## Crystals of space group P4/mmm that contain carbon: basal-plane Drude plasma energy and minimum optical phonon frequency

Quantum ESPRESSO calculations with PBEsol provided the basal-plane Drude plasma energy and minimum optical phonon frequency of the 9 crystals of space group P4/mmm that contain carbon in the table.

```
crystal  basal-plane Drude plasma energy (eV)  min. optical phonon at Γ (cm⁻¹)
HfTiC2                                  3.515                              227
TiVC2                                   4.762                              292
HfTiCN                                  5.890                              226
HfNbC2                                  5.935                              193
Zr2CN                                   5.950                              216
ZrTaC2                                  6.274                              196
TiTaC2                                  6.295                              242
HfTaC2                                  6.441                              163
TaNbC2                                  7.758                              184
```

The minimum optical phonon frequency is highest for TiVC2, at 292 cm⁻¹, and lowest for HfTaC2, at 163 cm⁻¹. In general, the minimum optical phonon frequency is lower where the basal-plane Drude plasma energy is higher. Although TiTaC2 has a higher basal-plane Drude plasma energy than HfNbC2 (6.295 eV and 5.935 eV), its minimum optical phonon frequency of 242 cm⁻¹ is higher than the 193 cm⁻¹ of HfNbC2. The series TiTaC2 242 cm⁻¹, ZrTaC2 196 cm⁻¹, HfTaC2 163 cm⁻¹ replaces one element by heavier members of its group, and the minimum optical phonon frequency drops at each step. Among the crystals, the 4 that contain titanium average 247 cm⁻¹ in minimum optical phonon frequency, against 190 cm⁻¹ for the remainder.